# Surface energy and mean nearest-neighbour distance for films that contain manganese

Listed below are 10 films that contain manganese with their surface energy and mean nearest-neighbour distance. All values were calculated with PET-OMat-S, using UPET 0.3.1.

```
crystal         crystal structure    film  surface energy (J/m²)  mean nearest-neighbour distance (Å)
MnCrTe2(110)               P4/mmm   5.7 Å                  0.250                               2.7697
MnPt3(111)             Cu3Au type   6.8 Å                  1.609                               2.7355
Mn2PdPt(110)                 Pmmm   6.6 Å                  1.275                               2.6558
MnSb4(110)                   C2/m  11.8 Å                  0.645                               2.6437
MnNiTe2(11-20)               R-3m   5.7 Å                  0.468                               2.6089
MnAl(110)                  P4/mmm  15.5 Å                  1.823                               2.6076
TiVMnCo(110)                 P4mm   8.3 Å                  2.290                               2.3946
MnFe5(100)                   P2/m   9.6 Å                  2.744                               2.3491
ScMnNi2P2(010)             Pmc2_1  20.6 Å                  1.566                               2.3422
VMnC2(11-20)                P-6m2   6.7 Å                  3.073                               1.9367
```

On the whole, the surface energy is lower where the mean nearest-neighbour distance is larger. Not every pair follows the tendency. MnPt3(111) has a larger mean nearest-neighbour distance than MnNiTe2(11-20) (2.7355 Å and 2.6089 Å), but its surface energy is higher (1.609 J/m² and 0.468 J/m²).